# Calculated volume per atom and density of crystals of two elements

This table gives the volume per atom and density of 9 crystals of two elements, as obtained from PBE+D3(BJ) calculations carried out in VASP. The mean atomic mass is given for reference. It depends only on the formula and was not computed.

<table>
<tr><th>crystal</th><th>structure</th><th>volume per atom (Å³)</th><th>mean atomic mass (u)</th><th>density (g/cm³)</th></tr>
<tr><td>KCl</td><td>CsCl type</td><td>26.6</td><td>37.27</td><td>2.33</td></tr>
<tr><td>KP2</td><td>CdI2 type</td><td>23.3</td><td>33.68</td><td>2.40</td></tr>
<tr><td>Si16N</td><td>P1</td><td>18.8</td><td>27.26</td><td>2.40</td></tr>
<tr><td>GaP</td><td>R-3m</td><td>20.3</td><td>50.35</td><td>4.12</td></tr>
<tr><td>Nb2O5</td><td>C2</td><td>11.1</td><td>37.97</td><td>5.66</td></tr>
<tr><td>ZnGe3</td><td>Cu3Au type</td><td>17.8</td><td>70.82</td><td>6.60</td></tr>
<tr><td>WS2</td><td>R-3m</td><td>17.3</td><td>82.65</td><td>7.93</td></tr>
<tr><td>Ta2C</td><td>CdI2 type</td><td>13.6</td><td>124.64</td><td>15.20</td></tr>
<tr><td>CsRe3</td><td>Fm-3m</td><td>17.5</td><td>172.88</td><td>16.38</td></tr>
</table>

Looking down the table, one sees that the density mostly runs opposite to the volume per atom: crystals with a larger volume per atom usually have a lower density. A comparison of CsRe3 with Nb2O5 runs against this tendency: CsRe3 has a larger volume per atom (17.5 Å³ against 11.1 Å³), and yet its density, 16.38 g/cm³, is higher than the 5.66 g/cm³ of Nb2O5. Its larger volume per atom would make CsRe3 less dense, but its mean atomic mass of 172.88 u, against 37.97 u for Nb2O5, more than makes up for this. Density is mean atomic mass divided by volume per atom, which explains the result completely. The volume per atom hardly distinguishes WS2 (17.3 Å³) from CsRe3 (17.5 Å³), but the density does: 7.93 g/cm³ against 16.38 g/cm³. The volume per atom ranges from 11.1 Å³ for Nb2O5 to 26.6 Å³ for KCl.